For 6 crystals of space group Immm that contain silicon, the table gives the Fermi velocity, maximum zone-centre phonon frequency without LO shift and formation energy as calculated with PBEsol in the unnamed code.

| crystal | mean Fermi velocity (×10⁵ m/s) | max. phonon at Γ, no LO shift (cm⁻¹) | formation energy (eV/atom) |
|---|---|---|---|
| TiNbSi2 | 5.25 | 389.5 | -0.54 |
| HfSi2 | 5.79 | 282.0 | -0.44 |
| ZrNbSi2 | 6.05 | 369.1 | -0.52 |
| HfNbSi2 | 6.30 | 364.4 | -0.49 |
| NbWSi2 | 6.83 | 404.0 | -0.13 |
| TaNbSi2 | 7.52 | 402.1 | -0.35 |

- The highest formation energy belongs to NbWSi2, with -0.13 eV/atom. At the other end, the formation energy of TiNbSi2 is lowest, with -0.54 eV/atom.
- A higher Fermi velocity largely goes together with a higher formation energy, though not for every pair of crystals.
- Compared with HfSi2, ZrNbSi2 has a higher Fermi velocity (6.05 ×10⁵ m/s against 5.79 ×10⁵ m/s) but a lower formation energy (-0.52 eV/atom against -0.44 eV/atom), contrary to the trend.
- In the series TiNbSi2 -0.54 eV/atom, ZrNbSi2 -0.52 eV/atom, HfNbSi2 -0.49 eV/atom, where only one element moves down its group, the formation energy rises at every step.